# Calculated distance to the site's neighbours and change in volume per atom of point defects in crystals that contain phosphorus

Below are calculated values of distance to the site's neighbours and change in volume per atom for 9 point defects in crystals that contain phosphorus. The calculations used r2SCAN in VASP.

| crystal | crystal structure | defect | mean distance to neighbours (Å) | change in volume (%) |
|---|---|---|---|---|
| B6P5N | Cm | 6.67% S | 1.990 | -0.12 |
| ZrCuSiP | P4/nmm | Fe-doped, cell of 32 atoms | 2.467 | -0.14 |
| AlIn2P3 | P3m1 | Hf-doped, cell of 24 atoms | 2.496 | -0.03 |
| TaNb3P4 | Cm | 11.1% Ti | 2.521 | -0.26 |
| TaNbP2 | Imm2 | 20% Hf | 2.580 | 1.29 |
| InBP2 | R3m | Pb-doped, cell of 28 atoms | 2.589 | 0.77 |
| NbP | I4_1md | 25% Se | 2.595 | 2.66 |
| In6As5P | Pm | Se-doped, cell of 24 atoms | 2.752 | 1.67 |
| Ca5P8 | C2/m | K-doped, cell of 26 atoms | 3.185 | 1.99 |

The largest change in volume per atom here is 2.66 %, for NbP with 25% Se. The smallest is -0.26 %, for TaNb3P4 with 11.1% Ti. A larger distance to the site's neighbours usually goes with a larger change in volume per atom here. This is a tendency, not a strict rule. TaNb3P4 with 11.1% Ti has a larger distance to the site's neighbours than B6P5N with 6.67% S, at 2.521 Å against 1.990 Å. Yet its change in volume per atom is smaller, at -0.26 % against -0.12 %. TaNbP2 with 20% Hf and NbP with 25% Se have nearly the same distance to the site's neighbours, at 2.580 Å and 2.595 Å. Their change in volume per atom differs clearly, at 1.29 % and 2.66 %.